Poisson's ratio, bulk modulus, mean nearest-neighbour distance and shear modulus of crystals of space group P2/m

Each row of the table belongs to one of 9 crystals of space group P2/m and gives Poisson's ratio, bulk modulus, mean nearest-neighbour distance and shear modulus, calculated with EAM in LAMMPS.

```
crystal	Poisson's ratio	bulk modulus (GPa)	mean nearest-neighbour distance (Å)	shear modulus (GPa)
FeNi2	0.29	281.0	2.4357	137.17
Fe4Ni5Pt	0.34	158.6	2.4886	56.29
Co2NiCu	0.32	167.3	2.5090	68.78
Co3Ni4Ag	0.34	147.3	2.5124	54.07
CoNiPt	0.38	200.0	2.5198	53.69
FeCo2Pd	0.35	165.8	2.5901	53.35
CoPd2Pt	0.37	245.6	2.6848	71.40
W3Mo5	0.30	300.5	2.7274	135.36
TaW2Mo	0.30	265.1	2.7468	122.77
```

Looking at the Poisson's ratio alone, the range runs from 0.29 for FeNi2 to 0.38 for CoNiPt. The Poisson's ratio and the shear modulus tend to move in opposite directions: a crystal whose Poisson's ratio is higher usually has a lower shear modulus. CoPd2Pt runs against this: its Poisson's ratio is higher than that of Co3Ni4Ag (0.37 against 0.34), yet its shear modulus, 71.40 GPa, is higher than the 54.07 GPa of Co3Ni4Ag. Taking the 3 crystals that contain platinum as one group, their mean Poisson's ratio is 0.36, against 0.32 for the rest.